### Lattice parameters a, computed for crystals of space group R3m that contain tellurium

For 11 crystals of space group R3m that contain tellurium, this entry gives lattice parameters a as obtained from rev-vdW-DF2 calculations in Quantum ESPRESSO 7.5. The mean atomic mass is not a calculated result. It follows from the chemical formula.

```
crystal,mean atomic mass (u),a (Å)
Sc2GeTe2S2,69,3.6754
GeSb2Te2Se2,104,4.1644
Ge2Sb4Te5Se3,108,4.1916
GeSb2Te3Se,111,4.2190
WTeS,114,3.3583
GaGe3BiTe6,115,4.1968
GeBi2Te2S2,116,4.1292
GeSnSb2Te5,119,4.2921
InTe,121,4.3501
Sn2Sb2Te5,124,4.3571
SnBiSbTe4,137,4.4069
```

SnBiSbTe4 shows the largest lattice parameter a in the table (4.4069 Å), while WTeS shows the smallest (3.3583 Å). The lattice parameter a and the mean atomic mass mostly rise together in this table. Against the trend, GeSb2Te2Se2 combines a larger lattice parameter a than WTeS (4.1644 Å versus 3.3583 Å) with a lower mean atomic mass (104 u versus 114 u). Also at odds with the tendency is GeSb2Te3Se relative to GeBi2Te2S2. Its lattice parameter a (4.2190 Å) is larger than that of GeBi2Te2S2 (4.1292 Å), and still its mean atomic mass (111 u) is lower than the value for GeBi2Te2S2 (116 u). Averaged over the 3 crystals that contain sulfur, the lattice parameter a is 3.7210 Å, against 4.2722 Å for the rest.